On the band gaps of crystals of space group P-42m

Here we turn to 9 crystals of space group P-42m. Their band gaps, as listed in the table, come from calculations with mBJ performed in VASP. The crystal structures had been relaxed beforehand with PBEsol. Unlike the other columns, the mean atomic mass requires no calculation, since it is fixed by the formula.

| crystal | band gap (eV) | mean atomic mass (u) |
|---|---|---|
| In4SbAs2P | 0.46 | 95.23 |
| Si14GePb | 0.62 | 42.06 |
| Si14GeC | 0.75 | 29.86 |
| Si14GeSn | 0.96 | 36.53 |
| Ga4SbAs2P | 1.02 | 72.68 |
| ZrHf2TiS8 | 1.22 | 62.71 |
| Al4SbAs2P | 1.31 | 51.31 |
| ZrHf2TiO8 | 4.42 | 52.01 |
| ZrHf3O8 | 5.73 | 62.89 |

Across these crystals, band gap and mean atomic mass appear to vary independently of one another. Similar as they are in mean atomic mass (62.71 u for ZrHf2TiS8, 62.89 u for ZrHf3O8), these two crystals are far apart in band gap (1.22 eV and 5.73 eV).